# The density and longitudinal speed of sound of crystals that contain titanium

Here I collect 10 crystals that contain titanium together with their density and longitudinal speed of sound. All values come from my own SevenNet-0 calculations in SevenNet 0.13.0.

| crystal | structure | density (g/cm³) | longitudinal speed of sound (km/s) |
|---|---|---|---|
| Hf2TiCN2 | P-3m1 | 10.9 | 6.63 |
| Ti2TaNbN4 | Pmm2 | 8.6 | 7.33 |
| Ti4Ni3PtGe4 | P-43m | 7.4 | 4.91 |
| HfTi4N5 | Immm | 7.2 | 7.92 |
| Ti4Ga2Fe5Co | Amm2 | 7.0 | 5.52 |
| TiNbN2 | P-6m2 | 6.7 | 8.73 |
| TiCu4GeSe6 | Cm | 5.3 | 3.71 |
| Ti6AlSn | P-6m2 | 5.2 | 5.06 |
| LaTiAl2O6 | P-3m1 | 4.8 | 7.04 |
| Ti2AlO5 | Cmcm | 3.8 | 8.25 |

Knowing the density of a crystal in this table tells us little about its longitudinal speed of sound. The mean longitudinal speed of sound is 7.65 km/s for the 4 crystals that contain nitrogen and 5.75 km/s for all others.